The table below lists the volume per atom and formation energy of 10 crystals of space group I-43m, calculated with MACE-MPA-0 in MACE. Only the mean atomic mass is taken directly from the formula rather than from the calculations.

```
crystal    volume per atom (Å³)  formation energy (eV/atom)  mean atomic mass (u)
TaTl3Se4                   31.2                      -0.608                 138.7
Na3SbS4                    24.0                      -0.778                  39.9
Eu3In4Pt4                  25.6                      -0.656                 154.1
La3Sb5O12                  18.2                      -2.378                  60.9
Eu3In4Pd4                  25.5                      -0.600                 121.9
VTl3Se4                    29.7                      -0.556                 122.5
Na3SbSe4                   27.3                      -0.747                  63.3
Lu3Sb5O12                  15.6                      -2.424                  66.3
Li3SbS4                    19.8                      -0.706                  33.9
Eu3Sb5O12                  16.6                      -2.097                  62.8
```

Of all entries, TaTl3Se4 shows the largest volume per atom, 31.2 Å³, and Lu3Sb5O12 the smallest, 15.6 Å³. The data suggest that the volume per atom is generally larger in crystals whose formation energy is higher. An exception is Eu3In4Pd4: its formation energy (-0.600 eV/atom) is higher than that of Na3SbSe4 (-0.747 eV/atom), yet its volume per atom (25.5 Å³) is smaller than that of Na3SbSe4 (27.3 Å³).